Density and lattice parameter a of crystals of space group P-4m2 that contain antimony

For 10 crystals of space group P-4m2 that contain antimony, the density and lattice parameter a listed here come from calculations with LDA, carried out in VASP.

```
crystal      density (g/cm³)  a (Å)
GaInSb2                  5.8  4.423
AlGa2Sb4As               5.1  4.353
In2SbP                   5.5  4.341
Al3GaSb4                 4.6  4.328
Al3BSb4                  4.7  4.144
Al2SbP                   3.6  4.084
Al2Ga4Sb3P3              4.6  4.061
Ga2SbP                   5.2  4.044
AlBSb2                   5.1  3.961
BiSbO4                   8.8  3.628
```

The density and the lattice parameter a show no clear connection in this table. Of all the crystals listed, GaInSb2 has the largest lattice parameter a, namely 4.423 Å, and BiSbO4 the smallest, namely 3.628 Å. When only one element changes, down a group of the periodic table, the lattice parameter a goes up at some steps and down at others: Al2SbP 4.084 Å, Ga2SbP 4.044 Å, In2SbP 4.341 Å.